For 13 silicon vacancies, the defect formation energy, outward shift of the neighbours and maximum shift of a host atom were calculated at the PBEsol level using VASP. The results are collected in the following table.

| crystal | crystal structure | defect | defect formation energy (eV) | mean outward shift of neighbours (Å) | max. shift of a host atom (Å) |
|---|---|---|---|---|---|
| SiGe2Sn3 | P3m1 | Si vacancy, cell of 23 atoms | 0.1 | −0.473 | 1.9 |
| ZnSiN2 | P3m1 | Si vacancy, cell of 35 atoms | 4.1 | 1.346 | 1.3 |
| ZnSiO3 | Imm2 | Si vacancy (site 2 of 2), cell of 29 atoms | 12.6 | 0.220 | 1.0 |
| Si11Ge3 | R3m | Si vacancy (site 7 of 11), cell of 41 atoms | 2.4 | −0.378 | 0.4 |
| TaSiC2 | P3m1 | Si vacancy, cell of 35 atoms | 3.7 | 0.388 | 0.4 |
| Si2GeSn | P-4m2 | Si vacancy, +2% biaxial strain in the (001) plane, cell of 31 atoms | 1.9 | −0.229 | 0.4 |
| SiC | R3m | Si vacancy (site 2 of 5), cell of 39 atoms | 6.7 | 0.253 | 0.3 |
| TiTaSi4 | Amm2 | Si vacancy (site 4 of 4), cell of 29 atoms | 0.4 | −0.039 | 0.2 |
| PdPtSi2 | P2_1/m | Si vacancy (site 2 of 2), cell of 31 atoms | 1.1 | −0.009 | 0.2 |
| RuSi | P2_13 | Si vacancy, cell of 31 atoms | 3.3 | −0.040 | 0.1 |
| CoNiSi4 | R-3m | Si vacancy (4-fold site), cell of 23 atoms | 2.3 | 0.022 | 0.1 |
| ZrCuSiP | P4/nmm | Si vacancy, cell of 31 atoms | 2.1 | 0.004 | 0.0 |
| Pt2Si | Fmmm | Si vacancy, +1.2% biaxial strain in the (110) plane, cell of 23 atoms | 1.0 | −0.035 | 0.0 |

The defect formation energy ranges from 0.1 eV for the Si vacancy in SiGe2Sn3 to 12.6 eV for the Si vacancy in ZnSiO3. A higher defect formation energy mostly goes with a larger outward shift of the neighbours in this table. Compare the Si vacancy in Si11Ge3 and the Si vacancy in PdPtSi2: the defect formation energy is 2.4 eV for the Si vacancy in Si11Ge3 and 1.1 eV for the Si vacancy in PdPtSi2, so the Si vacancy in Si11Ge3 has the higher defect formation energy. Its outward shift of the neighbours, however, is smaller: −0.378 Å against −0.009 Å. All defects are taken as neutral. Their energies are given for exchange of atoms with the pure elements.